Calculated minimum direct gap, ionisation energy and electron affinity of films that contain silicon

We consider 7 films that contain silicon. Their minimum direct gap, ionisation energy and electron affinity were calculated at the HSE06@PBE level with GPAW and are listed in the table. The geometries were taken from a preceding relaxation with PBEsol.

| crystal | crystal structure | film | minimum direct gap (eV) | ionisation energy (eV) | electron affinity (eV) |
|---|---|---|---|---|---|
| ZrSiO4(001) | – | 8 Å, O at the surface | 6.3 | 8.70 | 2.46 |
| LiSiNO(100) | Pca2_1 | 13.0 Å | 5.2 | 7.03 | 1.89 |
| ZnSiS3(010) | Cc | 16.7 Å | 3.1 | 6.69 | 3.94 |
| SiC(110) | zinc blende | 20.0 Å, H-capped | 2.5 | 5.67 | 3.21 |
| SiGe4(001) | C2/m | 8.5 Å, H-capped | 2.2 | 5.21 | 3.18 |
| SiGe2Sn(110) | I-42d | 6.2 Å, H-capped | 2.0 | 5.02 | 3.06 |
| ZrSiC2(11-20) | P6_3mc | 8.4 Å | 1.1 | 3.62 | 2.79 |

Every crystal takes the same position whether the table is ordered by minimum direct gap or by ionisation energy. The largest minimum direct gap in the table belongs to ZrSiO4(001) (6.3 eV), and the smallest to ZrSiC2(11-20) (1.1 eV).